### The band gap, ionisation energy and electron affinity of films with (11-20) faces that contain antimony

Below, 11 films with (11-20) faces that contain antimony are compared by their band gap, ionisation energy and electron affinity, each calculated with HSE06@PBE as implemented in GPAW. All calculations start from structures that had already been relaxed with r2SCAN.

```
crystal          crystal structure    film  band gap (eV)  ionisation energy (eV)  electron affinity (eV)
AlInSbP(11-20)                 R3m   4.3 Å            2.3                     5.7                    3.38
Al2SbP(11-20)                 P3m1  14.3 Å            1.3                     5.0                    3.74
InAlSb2(11-20)                 R3m   4.5 Å            1.8                     5.3                    3.50
Al2InSb3(11-20)               P3m1   8.9 Å            1.4                     5.1                    3.73
CsSbF6(11-20)                  R-3   7.6 Å            8.0                    11.4                    3.36
NaSbO3(11-20)                  R-3   8.0 Å            3.7                     8.2                    4.54
AlGa2Sb3(11-20)               P3m1   8.8 Å            1.2                     5.0                    3.73
AlIn2Sb3(11-20)               P3m1   6.8 Å            0.7                     5.0                    4.31
PbSbAsO6(11-20)               P312   5.2 Å            4.7                     7.9                    3.16
AlSb(11-20)               wurtzite   4.4 Å            2.1                     5.7                    3.52
AlGaSbAs(11-20)               P3m1   8.4 Å            1.6                     5.3                    3.71
```

The largest band gap in the table belongs to CsSbF6(11-20) (8.0 eV), and the smallest to AlIn2Sb3(11-20) (0.7 eV). There is a general trend for the ionisation energy to be higher where the band gap is larger. Not every crystal follows this pattern. Compare PbSbAsO6(11-20) and NaSbO3(11-20), whose band gap values are 4.7 eV and 3.7 eV, respectively. Although the band gap of PbSbAsO6(11-20) is larger, its ionisation energy (7.9 eV) is lower than that of NaSbO3(11-20) (8.2 eV). The mean band gap is 1.6 eV among the 8 crystals that contain aluminium and 5.5 eV among the rest.